Calculations with PBEsol in VASP gave the maximum atomic spin moment and defect formation energy of 12 calcium vacancies. These values are collected in the table.

| crystal | crystal structure | defect | max. spin moment of an atom (μB) | defect formation energy (eV) |
|---|---|---|---|---|
| SrCaF4 | R-3m | Ca vacancy, cell of 23 atoms | 0.19 | 13.87 |
| CaMg4O5 | R-3m | Ca vacancy, cell of 39 atoms | 0.20 | 7.68 |
| CaF2 | fluorite | Ca vacancy, cell of 23 atoms | 0.16 | 13.96 |
| CaCdO2 | P-4m2 | Ca vacancy, cell of 31 atoms | 0.28 | 9.08 |
| CaTaFe4 | F-43m | Ca vacancy, cell of 23 atoms | 1.94 | 1.27 |
| CaFeSO | P6_3mc | Ca vacancy, cell of 31 atoms | 3.41 | 5.19 |
| CaLi2SiO4 | I-42m | Ca vacancy, cell of 31 atoms | 0.19 | 9.32 |
| CaMn2Te3 | P-3m1 | Ca vacancy, cell of 23 atoms | 4.16 | 2.58 |
| CaMnSi | P4/nmm | Ca vacancy, cell of 23 atoms | 2.01 | 2.62 |
| CsCaF3 | cubic perovskite | Ca vacancy, cell of 34 atoms | 0.21 | 13.69 |
| K3Ca2SbO6 | Fddd | Ca vacancy, cell of 23 atoms | 0.25 | 8.69 |
| Ba2CaWO6 | I4/m | Ca vacancy, cell of 39 atoms | 0.10 | 9.41 |

The Ca vacancy in CaMn2Te3 has the largest maximum atomic spin moment in the table, at 4.16 μB. The Ca vacancy in Ba2CaWO6 has the smallest, at 0.10 μB. Where the defect formation energy is higher, the maximum atomic spin moment is mostly smaller. The Ca vacancy in SrCaF4 is an exception. Its defect formation energy is higher than that of the Ca vacancy in Ba2CaWO6, 13.87 eV against 9.41 eV. Yet its maximum atomic spin moment is larger, 0.19 μB against 0.10 μB. Compare the Ca vacancy in CaMn2Te3 and the Ca vacancy in CaMnSi. Their defect formation energy is close, at 2.58 eV and 2.62 eV. Their maximum atomic spin moment is far apart, at 4.16 μB and 2.01 μB.

The defects considered are neutral. Energies use the pure elements as the source and sink of atoms.